### Results for sheets that contain selenium: work function, band gap, mean nearest-neighbour distance and energy above the bulk

The following table gives the work function, band gap, mean nearest-neighbour distance and energy above the bulk of 8 sheets that contain selenium. Every value in it was calculated with rVV10 in the unnamed code.

| crystal | form | work function (eV) | band gap (eV) | mean nearest-neighbour distance (Å) | energy above the bulk (J/m²) |
|---|---|---|---|---|---|
| HfSnTe2Se2 | 2 layers | 5.58 | 0.000 | 2.817 | 0.36 |
| TiSnSe4 | single layer | 5.87 | 0.000 | 2.632 | 0.38 |
| Hf3TaSe6S2 | single layer | 5.08 | 0.000 | 2.615 | 0.41 |
| HfTi2Se6 | single layer | 5.38 | 0.000 | 2.608 | 0.42 |
| Ti2TaSe6 | single layer | 5.15 | 0.000 | 2.587 | 0.45 |
| TiSeS | 5 layers | 5.59 | 0.000 | 2.485 | 0.45 |
| TaMo3Se8 | 2 layers | 5.48 | 0.000 | 2.575 | 0.50 |
| TaMoSe4 | 2 layers | 5.57 | 0.000 | 2.594 | 0.51 |

At one end of the range in mean nearest-neighbour distance stands HfSnTe2Se2 with 2.817 Å, at the other TiSeS with 2.485 Å. On the whole, crystals with a larger mean nearest-neighbour distance have a lower energy above the bulk, though the rule is not strict. I would point to TaMoSe4 and TiSeS as a case that goes against this. Although TaMoSe4 has the larger mean nearest-neighbour distance (2.594 Å, compared with 2.485 Å), its energy above the bulk (0.51 J/m²) is higher than that of TiSeS (0.45 J/m²).